## Calculated values of minimum direct gaps for crystals of three elements

Calculations with PBEsol+D3 in GPAW 26.7.0 were made for 6 crystals of three elements, and the minimum direct gaps obtained from them are listed below. Before these calculations, the structures had been relaxed with a different method, PBE+D3(BJ). The column with the mean atomic mass did not come from the calculations but from the formulas.

```
crystal,mean atomic mass (u),minimum direct gap (eV)
B4PN3 (P-6m2),14.5,0.319
MgB2Br8 (P-3m1),62.3,2.042
Sn2Se3S (Pm),84.4,0.650
Bi2Se2O (P4/nmm),118.4,0.712
ZnPbTe2 (P-6m2),131.9,0.552
Bi2TeSe2 (R-3m),140.7,0.451
```

The values of the minimum direct gap were scattered without a clear pattern when set against the mean atomic mass. The minimum direct gap ranged from 0.319 eV for B4PN3 to 2.042 eV for MgB2Br8.